Mean nearest-neighbour distance and density in a set of crystals of space group P-43m that contain nitrogen

The following table contains calculated values: the mean nearest-neighbour distance and density of 14 crystals of space group P-43m that contain nitrogen, obtained with GFN1-xTB in tblite 0.8.0. Unlike the other columns, the mean atomic mass is not calculated but taken from the formula.

| crystal | mean nearest-neighbour distance (Å) | density (g/cm³) | mean atomic mass (u) |
|---|---|---|---|
| AlB3N4 | 1.66 | 3.31 | 14.4 |
| B4PN3 | 1.67 | 3.27 | 14.5 |
| B4P3N | 1.80 | 3.02 | 18.8 |
| B4AsN3 | 1.69 | 4.29 | 20.0 |
| InB3N4 | 1.72 | 5.14 | 25.4 |
| B4SbN3 | 1.75 | 4.95 | 25.9 |
| B4As3N | 1.84 | 5.20 | 35.3 |
| Al4As3N | 2.18 | 3.81 | 43.3 |
| Ga3SbN4 | 2.04 | 5.92 | 48.4 |
| Ga4AsN3 | 2.12 | 5.40 | 49.5 |
| Ga4SbN3 | 2.16 | 5.63 | 55.3 |
| In4P3N | 2.42 | 4.85 | 70.8 |
| In4AsN3 | 2.30 | 6.16 | 72.0 |
| In4As3N | 2.40 | 5.89 | 87.3 |

In4P3N shows the largest mean nearest-neighbour distance in the table (2.42 Å), while the smallest belongs to AlB3N4 (1.66 Å). A tendency can be seen in the table: a larger mean nearest-neighbour distance mostly comes with a higher mean atomic mass. An exception is B4P3N. Its mean nearest-neighbour distance of 1.80 Å exceeds the 1.72 Å of InB3N4, but its mean atomic mass, 18.8 u, is lower than that of InB3N4, 25.4 u. Along B4PN3 1.67 Å, B4AsN3 1.69 Å, B4SbN3 1.75 Å, where one element descends its group, the mean nearest-neighbour distance rises steadily.